## Calculated values of surface energy and mean nearest-neighbour distance for films that contain indium

The table lists the surface energy and mean nearest-neighbour distance of 9 films that contain indium, which we calculate with PET-OMat-S in UPET 0.3.1.

\begin{tabular}{lrrrr}
\hline
crystal & crystal structure & film & surface energy (J/m²) & mean nearest-neighbour distance (Å) \\
\hline
InCuTe2(110) & I-42d & 4.4 Å & 0.259 & 2.61 \\
GaIn4Sb3As2(11-20) & R3m & 4.5 Å & 0.283 & 2.66 \\
AlIn4Sb5(11-20) & R3m & 9.1 Å & 0.366 & 2.81 \\
In4As2PN(010) & Cm & 4.1 Å & 0.372 & 2.34 \\
ScInS3(010) & Cm & 5.7 Å & 0.416 & 2.44 \\
In5As2P3(100) & I-4m2 & 6.4 Å & 0.552 & 2.60 \\
AlInP2(11-20) & P3m1 & 10.0 Å & 0.601 & 2.41 \\
InN(10-10) & wurtzite & 6.2 Å & 1.112 & 2.09 \\
Mn3Ga2InNi6(10-10) & P-3m1 & 3.6 Å & 1.765 & 2.39 \\
\hline
\end{tabular}

The mean nearest-neighbour distance tends to fall as the surface energy rises: where the surface energy is higher, the mean nearest-neighbour distance is mostly smaller. AlIn4Sb5(11-20) and InCuTe2(110) go against this tendency. The surface energy of AlIn4Sb5(11-20) is higher (0.366 J/m² against 0.259 J/m²), yet its mean nearest-neighbour distance is larger (2.81 Å against 2.61 Å). The mean nearest-neighbour distance is largest for AlIn4Sb5(11-20), at 2.81 Å, and smallest for InN(10-10), at 2.09 Å.